For 13 crystals of space group Cm, the mean nearest-neighbour distance and formation energy were calculated with PET-MAD-S 1.6 in UPET and are given in the table. The mean atomic mass follows from the chemical formula alone.

```json
[
  {"crystal": "Sc2GaIn3N6", "mean nearest-neighbour distance (Å)": 2.199, "mean atomic mass (u)": 49, "formation energy (eV/atom)": -0.69},
  {"crystal": "Mg3Zn4Cd2Se9", "mean nearest-neighbour distance (Å)": 2.501, "mean atomic mass (u)": 71, "formation energy (eV/atom)": -1.04},
  {"crystal": "WMoSi3Ge", "mean nearest-neighbour distance (Å)": 2.590, "mean atomic mass (u)": 73, "formation energy (eV/atom)": -0.27},
  {"crystal": "Zn3HgTe4", "mean nearest-neighbour distance (Å)": 2.669, "mean atomic mass (u)": 113, "formation energy (eV/atom)": -0.48},
  {"crystal": "Ge2Bi2S5", "mean nearest-neighbour distance (Å)": 2.492, "mean atomic mass (u)": 80, "formation energy (eV/atom)": -0.31},
  {"crystal": "Y3Sc3AlN7", "mean nearest-neighbour distance (Å)": 2.204, "mean atomic mass (u)": 38, "formation energy (eV/atom)": -1.91},
  {"crystal": "Al3In2BN6", "mean nearest-neighbour distance (Å)": 1.829, "mean atomic mass (u)": 34, "formation energy (eV/atom)": -0.79},
  {"crystal": "Ti5WC3", "mean nearest-neighbour distance (Å)": 2.092, "mean atomic mass (u)": 51, "formation energy (eV/atom)": -0.71},
  {"crystal": "Ti2Ta4WC7", "mean nearest-neighbour distance (Å)": 2.176, "mean atomic mass (u)": 78, "formation energy (eV/atom)": -0.73},
  {"crystal": "Si2Ge2SnC", "mean nearest-neighbour distance (Å)": 2.135, "mean atomic mass (u)": 55, "formation energy (eV/atom)": 0.29},
  {"crystal": "AlGaIn3As2P3", "mean nearest-neighbour distance (Å)": 2.442, "mean atomic mass (u)": 68, "formation energy (eV/atom)": -0.45},
  {"crystal": "GaIn2AsP2", "mean nearest-neighbour distance (Å)": 2.450, "mean atomic mass (u)": 73, "formation energy (eV/atom)": -0.40},
  {"crystal": "Al6GaSbAs6", "mean nearest-neighbour distance (Å)": 2.473, "mean atomic mass (u)": 57, "formation energy (eV/atom)": -0.52}
]
```

As a tendency, the mean nearest-neighbour distance increases with the mean atomic mass. Ti2Ta4WC7 and Al6GaSbAs6 are one exception to this tendency: Ti2Ta4WC7 has the higher mean atomic mass (78 u against 57 u), yet its mean nearest-neighbour distance is smaller (2.176 Å against 2.473 Å).

The tendency likewise fails for Si2Ge2SnC and Y3Sc3AlN7. With 55 u, Si2Ge2SnC exceeds Y3Sc3AlN7 (38 u) in mean atomic mass, yet the mean nearest-neighbour distance of Si2Ge2SnC (2.135 Å) is smaller than that of Y3Sc3AlN7 (2.204 Å). The largest mean nearest-neighbour distance in the table belongs to Zn3HgTe4, at 2.669 Å, and the smallest to Al3In2BN6, at 1.829 Å.